Densities of crystals of three elements

The table lists the densities of 16 crystals of three elements, calculated with PBE+D3(BJ) in VASP 6.6.1. The column for mean atomic mass comes from the formula, not from the calculations.

| crystal | structure | mean atomic mass (u) | density (g/cm³) |
|---|---|---|---|
| GeSnSe4 | C2/m | 84.5 | 5.9 |
| Ta4Se7S | P3m1 | 109.1 | 8.7 |
| CdSnO2 | Amm2 | 65.8 | 6.5 |
| LiCuF2 | P4/mmm | 27.1 | 4.3 |
| MgSn3O4 | Cm | 55.6 | 5.8 |
| In2PTe | Imma | 97.1 | 6.2 |
| MoTe4Br | P-1 | 114.4 | 6.5 |
| NbPBr | P-6m2 | 67.9 | 5.8 |
| Ga3TeSe2 | Cm | 82.5 | 5.2 |
| Pt2SnTe6 | P-3m1 | 141.6 | 9.0 |
| MgSnO2 | P2_1/m | 43.8 | 4.6 |
| Bi4Sb2Te9 | C2/m | 148.5 | 7.5 |
| Mg2SnO4 | spinel | 33.0 | 4.8 |
| ZnGeS3 | R3m | 46.8 | 4.1 |
| Sn2SeS3 | Pmc2_1 | 68.8 | 4.9 |
| Zn2SbI | P3m1 | 94.9 | 5.1 |

The density ranges from 4.1 g/cm³ for ZnGeS3 to 9.0 g/cm³ for Pt2SnTe6. There is a tendency for the mean atomic mass to be higher when the density is higher.

CdSnO2 and Zn2SbI run counter to this tendency. The density of CdSnO2 (6.5 g/cm³) exceeds that of Zn2SbI (5.1 g/cm³), whereas the mean atomic mass of CdSnO2 (65.8 u) is lower than that of Zn2SbI (94.9 u). Although its atoms are heavier, Zn2SbI is the less dense of the two. Its atoms take up more room, 30.880 Å³ per atom against 16.707 Å³ for CdSnO2. MgSn3O4 and Sn2SeS3 also go against the tendency. With 5.8 g/cm³, MgSn3O4 has a higher density than Sn2SeS3 with 4.9 g/cm³. Its mean atomic mass is nevertheless lower: 55.6 u against 68.8 u. Sn2SeS3 is less dense than MgSn3O4 even though its atoms are heavier. The reason is the room its atoms take up, with a volume per atom of 23.442 Å³ against 15.809 Å³. The 5 crystals that contain tellurium have a mean density of 6.9 g/cm³, the others a mean of 5.5 g/cm³.